For each of 8 crystals of four elements, the formation energy and band gap were calculated with r2SCAN, using VASP 6.6.1, and are entered in the table.

```
crystal             formation energy (eV/atom)  band gap (eV)
HfTiGe2O8 (I-4)                          -2.69            3.1
Zn3Al2SnO8 (Cm)                          -2.29            2.3
Ni4WMo3O16 (C2)                          -1.91            1.3
KHf2BiSe6 (P4/mmm)                       -0.97            0.0
Ti3SiCN3 (P4mm)                          -1.25            0.0
SrCaLiPt (Cm)                            -0.53            0.0
NbGeSnC (Pmm2)                            0.50            0.0
BaSrPb2O6 (P4/mmm)                       -1.89            0.0
```

The formation energy broadly runs against the band gap: a larger band gap usually comes with a lower formation energy. Of all entries, NbGeSnC shows the highest formation energy (0.50 eV/atom) and HfTiGe2O8 the lowest (-2.69 eV/atom). Averaged over the 4 crystals that contain oxygen, the formation energy is -2.19 eV/atom. The remaining crystals average -0.56 eV/atom.